### Computed band gap and effective hole mass of crystals of space group Cm that contain oxygen

This table holds calculated band gap and effective hole mass for 6 crystals of space group Cm that contain oxygen. The calculations used GLLB-SC and were run in GPAW. The geometries come from a prior relaxation carried out with PBE. The mean atomic mass is fixed by the formula of each crystal, so it is not an output of the calculations.

```
crystal     mean atomic mass (u)  band gap (eV)  hole mass (mₑ)
ZrHf2SiO8                  50.36          6.536            3.34
AlGaO3                     28.94          5.557            5.12
NaZrTiBiO6                 46.71          4.928            1.77
MgZnO2                     30.42          4.151            1.10
HfTi3O8                    37.51          4.021            1.56
Zn3CdO4                    46.57          1.661            0.62
```

The effective hole mass and the band gap tend to move together in this set: crystals with a larger effective hole mass usually have a larger band gap. AlGaO3 does not follow this: its effective hole mass is larger than that of ZrHf2SiO8 (5.12 mₑ against 3.34 mₑ), yet its band gap is smaller (5.557 eV against 6.536 eV). The band gap is largest for ZrHf2SiO8 (6.536 eV) and smallest for Zn3CdO4 (1.661 eV).